# A table of crystals of space group P-4m2 and their net spin moment per atom, density of states near the Fermi level and degree of spin polarisation near the Fermi level

VASP was used to compute the net spin moment per atom, density of states near the Fermi level and degree of spin polarisation near the Fermi level of 6 crystals of space group P-4m2 with PBEsol. The table collects the results. Calculations like these cannot tell whether every one of these crystals can actually be made. Some exist only on paper.

```json
[
  {"crystal": "MnAl2ReSn2", "net moment per atom (μB)": 0.444, "DOS within 0.2 eV of the Fermi level (states/eV per atom)": 0.35, "degree of spin polarisation (%)": 31},
  {"crystal": "MnAl2RePb2", "net moment per atom (μB)": 0.462, "DOS within 0.2 eV of the Fermi level (states/eV per atom)": 0.37, "degree of spin polarisation (%)": 33},
  {"crystal": "MnAl2ReGe2", "net moment per atom (μB)": 0.451, "DOS within 0.2 eV of the Fermi level (states/eV per atom)": 0.38, "degree of spin polarisation (%)": 24},
  {"crystal": "HfVS4", "net moment per atom (μB)": 0.169, "DOS within 0.2 eV of the Fermi level (states/eV per atom)": 0.52, "degree of spin polarisation (%)": 89},
  {"crystal": "Cd2Co3Ni3N2", "net moment per atom (μB)": 0.369, "DOS within 0.2 eV of the Fermi level (states/eV per atom)": 0.87, "degree of spin polarisation (%)": 52},
  {"crystal": "TiAl3Co3W", "net moment per atom (μB)": 0.261, "DOS within 0.2 eV of the Fermi level (states/eV per atom)": 1.01, "degree of spin polarisation (%)": 23}
]
```

The density of states near the Fermi level ranges from 0.35 states/eV per atom for MnAl2ReSn2 up to 1.01 states/eV per atom for TiAl3Co3W. Sort the crystals by net spin moment per atom, and the density of states near the Fermi level mostly falls as you go. MnAl2RePb2 and MnAl2ReSn2 go against the trend. The net spin moment per atom is 0.462 μB for MnAl2RePb2 and 0.444 μB for MnAl2ReSn2. But the density of states near the Fermi level is 0.37 states/eV per atom for MnAl2RePb2 and 0.35 states/eV per atom for MnAl2ReSn2, so it is higher for MnAl2RePb2. The 3 crystals that contain rhenium have a mean density of states near the Fermi level of 0.37 states/eV per atom. The others average 0.80 states/eV per atom.